For 8 crystals that contain bromine, the table gives the band gaps. These values come from calculations with LDA, carried out in GPAW 26.7.0. Before these calculations, the structures had been relaxed with a different method, PBE. The column for mean atomic mass is determined by the formula alone, not by the calculations.

```
crystal      structure  band gap (eV)  mean atomic mass (u)
Pb4AsTe2Br        C2/m           0.00                154.85
Pb4AsTe2Br          Cm           0.21                154.85
Cs2InAuBr6      Pmn2_1           0.45                105.70
Cs6Br4O           R-3c           1.60                103.01
Cs4NbBiBr12       R-3m           0.47                 99.58
KScBr4            Cmmm           2.26                 67.28
NaSnHBr2        P4/mmm           0.00                 60.50
Mg2PBr             R3m           0.23                 39.87
```

Between the band gap and the mean atomic mass there is no clear relation in this table.